**Calculated lattice parameter c and elastic constant C12 of crystals of space group P-6 that contain nitrogen**

The table lists the lattice parameter c and elastic constant C12 of 9 crystals of space group P-6 that contain nitrogen, calculated with PBE in the unnamed plane-wave code.

```
crystal,c (Å),C12 (GPa)
Si3Ge3N8,3.017,158.0
Ti3Si3N8,3.052,160.2
Hf3Si3N8,3.167,151.3
Zr3Si3N8,3.171,134.9
Ge3Sn3N8,3.280,81.2
Hf3Ge3N8,3.282,131.8
Ti3Sn3N8,3.376,111.1
Hf3Sn3N8,3.486,110.4
Zr3Sn3N8,3.500,105.2
```

In general, a larger lattice parameter c goes with a lower elastic constant C12 in this table, although the relation does not hold for every pair. An exception to this tendency is Ti3Sn3N8: its lattice parameter c is larger than that of Ge3Sn3N8 (3.376 Å against 3.280 Å), yet its elastic constant C12 is higher (111.1 GPa against 81.2 GPa). At the upper end of the range of elastic constant C12 lies Ti3Si3N8 with 160.2 GPa. At the lower end lies Ge3Sn3N8 with 81.2 GPa. When one element is exchanged for the next heavier member of its group, as in Ti3Sn3N8 111.1 GPa, Zr3Sn3N8 105.2 GPa, Hf3Sn3N8 110.4 GPa, the elastic constant C12 increases at some steps and decreases at others.